# Crystals that contain zinc: shear modulus, elastic constant C33 and minimum optical phonon frequency

For 10 crystals that contain zinc, the table gives the shear modulus, elastic constant C33 and minimum optical phonon frequency, as calculated with SevenNet-l3i5 in SevenNet 0.13.0.

```
crystal     structure  shear modulus (GPa)  C33 (GPa)  min. optical phonon at Γ (cm⁻¹)
ZnCr4SnC2       P-6m2                   53        238                               51
ZnCuO2         P4/mmm                   53        203                             -266
ZnBeS2          I-42d                   39        102                              107
Mg2ZnHgO4        P4mm                   33        124                               50
HfZnIn2O6       P-6m2                   32        175                              -33
Y2ZnPt         P4/mmm                   22        100                               68
Zn3Te2S         I-4m2                   22         71                               51
Zn5Te4Se        I-4m2                   20         62                               42
MnZnTeO          P3m1                   14         73                               56
Rb2ZnPtCl6      P-3m1                    5         43                               25
```

Crystals with a higher shear modulus mostly have a higher elastic constant C33 as well. This does not hold for ZnBeS2 and HfZnIn2O6. The shear modulus of ZnBeS2, 39 GPa, exceeds the 32 GPa of HfZnIn2O6, but the elastic constant C33 of ZnBeS2 is lower: 102 GPa against 175 GPa. Mean shear modulus: 19 GPa for the 3 crystals that contain tellurium, 34 GPa for the rest. Imaginary phonon frequencies appear in the table as negative values. A structure with such a frequency is not stable in the form computed. These calculations do not show whether all of these crystals can be made. Some of them exist only on paper.